Calculated minimum direct gap and electron affinity for films with (11-20) faces

Below are 10 films with (11-20) faces. Their minimum direct gap and electron affinity come from calculations with PBE, run in VASP 6.6.1.

| crystal | crystal structure | film | minimum direct gap (eV) | electron affinity (eV) |
|---|---|---|---|---|
| Si3Sn(11-20) | P3m1 | 4.1 Å, H-capped | 2.965 | 2.864 |
| Zn6Cd2SeS7(11-20) | – | 8 Å, Se at the surface | 2.241 | 3.863 |
| RbScO2(11-20) | P6_3/mmc | 8.2 Å | 1.856 | 1.005 |
| Ga3AlN4(11-20) | P3m1 | 8.0 Å | 1.776 | 3.955 |
| In5As3P2(11-20) | R3m | 4.3 Å | 1.650 | 3.570 |
| ScTlS2(11-20) | P6_3/mmc | 5.7 Å | 1.448 | 2.971 |
| GaCuAsBr(11-20) | R3m | 6.1 Å | 1.077 | 4.271 |
| Ga4As3P(11-20) | R3m | 10.1 Å | 0.963 | 4.122 |
| GeTe(11-20) | R3m | 6.3 Å | 0.673 | 4.307 |
| Ge(11-20) | R-3 | 12.5 Å, H-capped | 0.482 | 4.109 |

GeTe(11-20) has the largest electron affinity in the table, 4.307 eV. At the other end, RbScO2(11-20) has the smallest electron affinity, 1.005 eV. For most crystals here, the minimum direct gap and the electron affinity change in opposite directions. A larger minimum direct gap usually comes with a smaller electron affinity. The tendency does not hold everywhere. Take Zn6Cd2SeS7(11-20) and ScTlS2(11-20). The minimum direct gap of Zn6Cd2SeS7(11-20) is 2.241 eV and that of ScTlS2(11-20) is 1.448 eV, so Zn6Cd2SeS7(11-20) has the larger minimum direct gap. Even so, the electron affinity of Zn6Cd2SeS7(11-20) is larger than that of ScTlS2(11-20), 3.863 eV compared with 2.971 eV. Of the crystals in the table, 3 contain gallium. These have a mean electron affinity of 4.116 eV. The other crystals have a mean of 3.241 eV.